Below are the surface energy, work function and mean nearest-neighbour distance of 9 films with (001) faces that contain copper. The values are results of PBE calculations carried out with SIESTA.

| crystal | crystal structure | film | surface energy (J/m²) | work function (eV) | mean nearest-neighbour distance (Å) |
|---|---|---|---|---|---|
| Ba2CuO3(001) | Immm | 12.9 Å | 0.46 | 1.31 | 2.23 |
| Ni2Cu3(001) | C2/m | 12.0 Å | 2.71 | 4.00 | 2.46 |
| CoCu2(001) | I4/mmm | 11.0 Å | 1.84 | 4.47 | 2.49 |
| NiCu6(001) | C2/m | 7.6 Å | 2.00 | 4.27 | 2.50 |
| Cu(001) | fcc | 5.4 Å | 1.80 | 4.50 | 2.54 |
| Cu2Ru(001) | I4/mmm | 17.5 Å | 1.99 | 4.44 | 2.56 |
| TiCu(001) | P4/nmm | 17.8 Å | 2.78 | 3.13 | 2.59 |
| Al2CuAg2(001) | C2/m | 13.9 Å | 1.09 | 3.84 | 2.73 |
| Hf2Cu(001) | I4/mmm | 22.3 Å | 2.79 | 3.22 | 2.83 |

No clear relation between the work function and the surface energy can be seen in this table. Cu(001) has the largest work function (4.50 eV) and Ba2CuO3(001) the smallest (1.31 eV).